I calculated the outward shift of the neighbours and maximum shift of a host atom of 6 point defects in crystals that contain arsenic with r2SCAN, using the unnamed code, and the values are collected in the table below.

| crystal | crystal structure | defect | mean outward shift of neighbours (Å) | max. shift of a host atom (Å) |
|---|---|---|---|---|
| Al2AsP | P3m1 | Al vacancy (site 5 of 6), cell of 47 atoms | 0.09 | 0.282 |
| Nb2AsP | Imm2 | As-on-Nb antisite (next to 2 As and 4 P), cell of 36 atoms | 0.06 | 0.110 |
| Y8SbAs3Te4 | R-3m | Te vacancy (site 1 of 2), cell of 31 atoms | -0.11 | 0.120 |
| Ga2In4As3P3 | Cm | Ga-on-In antisite (site 3 of 4), cell of 36 atoms | -0.14 | 0.147 |
| BeCdSn2As4 | I-42m | Be vacancy, cell of 31 atoms | -0.15 | 0.177 |
| Al3Ga4As7 | R3m | Ga vacancy (site 3 of 4), cell of 55 atoms | -0.16 | 0.228 |

I looked for a trend between outward shift of the neighbours and maximum shift of a host atom, but the values look scattered. The spread in maximum shift of a host atom is set by the Al vacancy in Al2AsP, at 0.282 Å, and the As-on-Nb antisite in Nb2AsP, at 0.110 Å.